Table of Poisson's ratio and Debye temperature for crystals that contain gold

Calculations with PET-OMat-S in UPET give the Poisson's ratio and Debye temperature of the 12 crystals that contain gold shown in the table.

| crystal | structure | Poisson's ratio | elastic Debye temperature (K) |
|---|---|---|---|
| Au7Pd | Fm-3m | 0.450 | 118.48 |
| Zn2AuPtGe2 | R3m | 0.438 | 140.70 |
| YScGaAu | F-43m | 0.415 | 165.15 |
| AuSnTeSe | R3m | 0.388 | 143.32 |
| YMgAuPb | F-43m | 0.383 | 159.33 |
| BaHfAl4Au4 | P4mm | 0.381 | 179.82 |
| Cu2AuPdSn2 | I4mm | 0.380 | 196.94 |
| NiAu3Sn4 | P2/m | 0.374 | 170.59 |
| AlInAu2O4 | R-3m | 0.360 | 299.04 |
| MgAu | CsCl type | 0.322 | 227.19 |
| Ti2AuPt | P4/mmm | 0.318 | 298.16 |
| Al2Au | CdI2 type | 0.314 | 291.63 |

The Debye temperature broadly runs against the Poisson's ratio: crystals whose Poisson's ratio is higher mostly have a lower Debye temperature. Although the Poisson's ratio of AlInAu2O4 is higher than that of Al2Au (0.360 against 0.314), its Debye temperature is higher (299.04 K against 291.63 K). The Poisson's ratio ranges from 0.314 for Al2Au to 0.450 for Au7Pd.

The calculations do not establish whether all of these crystals can be made, and some of them exist only on paper.